Computed values of mean nearest-neighbour distance and density across crystals of space group P-6m2 that contain tin

Calculations with PBEsol in the unnamed plane-wave code were carried out for 9 crystals of space group P-6m2 that contain tin. The table gives the resulting mean nearest-neighbour distance and density. The column for mean atomic mass is computed from the formula of each crystal and is independent of the method used.

```
crystal     mean nearest-neighbour distance (Å)  mean atomic mass (u)  density (g/cm³)
LaCeCu2Sn2                                 2.81                   107             7.70
GaAg6Sn                                    2.88                   104            10.02
Cu2AgSn                                    2.52                    88             8.47
GaFe6Sn                                    2.49                    65             8.78
Ti6InSn                                    2.89                    65             6.21
Cr6GeSn                                    2.46                    63             8.16
Si2GeSn                                    2.45                    62             4.30
In2CdSnO6                                  2.07                    56             6.73
ZnIn2SnO6                                  2.04                    51             6.67
```

There is a general tendency for the mean atomic mass to be higher in crystals with a larger mean nearest-neighbour distance. Not every pair follows the trend, however. Ti6InSn has a larger mean nearest-neighbour distance than LaCeCu2Sn2, with 2.89 Å compared with 2.81 Å, but its mean atomic mass of 65 u is lower than the 107 u of LaCeCu2Sn2. Although the mean nearest-neighbour distance is almost identical for Cu2AgSn (2.52 Å) and GaFe6Sn (2.49 Å), the mean atomic mass is 88 u for the former and 65 u for the latter.

These results do not demonstrate that all of the crystals can be made, and some exist only as hypothetical structures.